**Crystals of space group Pmn2_1: calculated band gaps**

The band gaps given below for 6 crystals of space group Pmn2_1 were obtained from PBE+D3(BJ) calculations performed with VASP 6.6.1. The atomic positions and cell parameters used were those obtained from a previous PBE relaxation. Unlike the other columns, the mean atomic mass is obtained from the formula alone and not from the calculations. Band gaps calculated with PBE+D3(BJ) are usually smaller than measured values.

```
crystal,band gap (eV),mean atomic mass (u)
SnSiO4,1.73,35.1
LiAgF2,1.24,38.2
NaBiSeS,0.92,85.8
CuAgAs2Te2,0.00,96.1
CuAgAs2Se2,0.00,79.9
CuAgAs2S2,0.00,64.2
```

Of the crystals listed, 3 contain copper. Their band gap averages 0.00 eV, whereas the remaining crystals average 1.30 eV. On the whole, the band gap tends to be smaller where the mean atomic mass is higher. NaBiSeS and CuAgAs2S2 depart from this trend: NaBiSeS has the higher mean atomic mass (85.8 u against 64.2 u), yet its band gap is larger (0.92 eV against 0.00 eV).